Table of Poisson's ratio, transverse speed of sound and longitudinal speed of sound for crystals that contain vanadium

For 9 crystals that contain vanadium, the Poisson's ratio, transverse speed of sound and longitudinal speed of sound were calculated with PBEsol using VASP 6.6.1. The values are given below.

```
crystal             Poisson's ratio  transverse speed of sound (km/s)  longitudinal speed of sound (km/s)
VMn (CsCl type)                0.29                              4.08                                 7.5
HfV3C4 (Pm-3m)                 0.22                              5.00                                 8.3
Ti3VC4 (Pm-3m)                 0.21                              6.18                                10.2
V4Co4Si3Ge (P-43m)             0.28                              4.13                                 7.4
NbV2Si6 (C222)                 0.18                              5.43                                 8.7
MgV2O6 (C2/m)                  0.22                              2.94                                 4.9
NbV3Fe4Sb4 (P-43m)             0.34                              2.81                                 5.7
Ta2VN3 (P-6)                   0.26                              3.86                                 6.7
MgV2ZnO6 (Amm2)                0.38                              3.04                                 7.0
```

The highest longitudinal speed of sound in the table is found for Ti3VC4 (10.2 km/s), and the lowest longitudinal speed of sound for MgV2O6 (4.9 km/s). Where a crystal has a higher transverse speed of sound than another, its longitudinal speed of sound is in most cases higher as well. An exception is found for V4Co4Si3Ge and VMn: V4Co4Si3Ge has the higher transverse speed of sound of the two (4.13 km/s against 4.08 km/s), yet its longitudinal speed of sound is lower (7.4 km/s against 7.5 km/s).